# Calculated band gaps for crystals that contain thallium

For 7 crystals that contain thallium I calculated the band gaps with SCAN, using VASP, and collected the results below. The geometries used here were relaxed with r2SCAN first. No calculation is behind the mean atomic mass. It is read off the formula.

| crystal | structure | mean atomic mass (u) | band gap (eV) |
|---|---|---|---|
| Tl3SiF7 | P4/mbm | 70.4 | 3.87 |
| Tl3GeF7 | P4/mbm | 74.4 | 3.87 |
| TlS | I4/mcm | 118.2 | 0.80 |
| TlSe | I4/mcm | 141.7 | 0.36 |
| Tl3Ru | P4_2/mnm | 178.6 | 0.33 |
| AlGa3TlAs5 | R3m | 81.5 | 0.00 |
| TlTe | I4/mcm | 166.0 | 0.00 |

Here one element moves down its group (TlS 0.80 eV, TlSe 0.36 eV, TlTe 0.00 eV), and the band gap keeps falling. There is a rough inverse trend. A higher mean atomic mass usually comes with a smaller band gap. Compare TlSe and AlGa3TlAs5: TlSe has a mean atomic mass of 141.7 u and AlGa3TlAs5 one of 81.5 u, so TlSe has the higher mean atomic mass. Its band gap is larger, though: 0.36 eV for TlSe, 0.00 eV for AlGa3TlAs5.